Calculations with PBEsol in Quantum ESPRESSO gave effective electron mass, formation energy and effective hole mass for 13 crystals that contain sulfur. The table collects the results. The column of mean atomic mass needs no calculation. The formula fixes it.

```
crystal,structure,electron mass (mₑ),formation energy (eV/atom),hole mass (mₑ),mean atomic mass (u)
Cs3AuS,P6_3/mmc,0.57,-0.564,3.46,125.6
Li4SO,P-43m,0.43,-1.321,1.66,12.6
K3SbS4,I-43m,0.51,-0.895,1.48,45.9
Li2CdSnS4,Pmn2_1,0.25,-0.873,0.74,46.7
Li2SnS3,Cmc2_1,0.46,-0.914,0.70,38.1
ZnPb3Se2S2,P3m1,0.48,-0.392,0.56,113.6
Zn4PbSeS4,R3m,0.99,-0.646,0.45,67.6
CdSiCS,P3m1,0.31,0.049,0.43,46.1
Si2P2S,Cmc2_1,0.34,-0.275,0.43,30.0
Zn2AlInP2S2,R3m,0.15,-0.570,0.29,49.8
MgZn3TeS3,P3m1,0.15,-0.809,0.27,55.5
Cd7Se3S4,R3m,0.08,-0.590,0.26,82.3
ZnInPS,R3m,0.11,-0.452,0.20,60.8
```

Of the crystals in the table, Zn4PbSeS4 has the largest effective electron mass, at 0.99 mₑ. The smallest effective electron mass belongs to Cd7Se3S4, at 0.08 mₑ. Crystals with a larger effective hole mass mostly have a larger effective electron mass as well. The rule has exceptions. One exception is Li4SO. Its effective hole mass of 1.66 mₑ exceeds the 0.45 mₑ of Zn4PbSeS4. Its effective electron mass, 0.43 mₑ, is nevertheless smaller than the 0.99 mₑ of Zn4PbSeS4. The 3 crystals that contain phosphorus have a mean effective electron mass of 0.20 mₑ. For the others the mean is 0.42 mₑ.